For 13 sulfur-doped crystals I calculated the maximum gap near the Fermi level, change in volume per atom and distance to the site's neighbours with HSE06, using the unnamed code, and the following table sets out the results.

```
crystal     crystal structure                     defect  max. gap near the Fermi level (eV)  change in volume (%)  mean distance to neighbours (Å)
KZn2BBr2O3                R32  S-doped, cell of 36 atoms                                 4.8                   1.0                           1.8572
ZrSiO4               I4_1/amd  S-doped, cell of 48 atoms                                 5.1                   2.4                           1.9979
YCuO2                    R-3m  S-doped, cell of 52 atoms                                 3.9                   1.8                           2.0189
CaV2O6                   C2/m  S-doped, cell of 54 atoms                                 3.4                   0.1                           2.0440
Sc2Ge2O7                 C2/m  S-doped, cell of 33 atoms                                 5.2                   2.1                           2.1070
CaMoO4                 I4_1/a  S-doped, cell of 24 atoms                                 3.5                   6.4                           2.1704
BaWO4                  I4_1/a  S-doped, cell of 24 atoms                                 4.7                   4.9                           2.1908
Sr3Al2O6               I4/mmm  S-doped, cell of 44 atoms                                 2.9                   3.8                           2.2181
TiAl2O5                  Cmcm  S-doped, cell of 48 atoms                                 3.9                   4.6                           2.2426
MgGeO3                    R-3  S-doped, cell of 40 atoms                                 4.7                   3.9                           2.2528
KNbO3                    P4mm  S-doped, cell of 40 atoms                                 2.1                   4.2                           2.3332
Cu2ZnSnSe4                I-4  S-doped, cell of 40 atoms                                 0.9                  −0.7                           2.3654
Si                       Cmcm  S-doped, cell of 60 atoms                                 0.5                   0.1                           2.4475
```

At one end of the range in maximum gap near the Fermi level stands S-doped Sc2Ge2O7 with 5.2 eV, at the other S-doped Si with 0.5 eV. Where the maximum gap near the Fermi level is larger, the distance to the site's neighbours is mostly smaller. Not every pair fits. For S-doped MgGeO3 and S-doped CaV2O6 the maximum gap near the Fermi level is 4.7 eV and 3.4 eV, the distance to the site's neighbours 2.2528 Å and 2.0440 Å, so S-doped MgGeO3 has the larger distance to the site's neighbours in spite of its larger maximum gap near the Fermi level.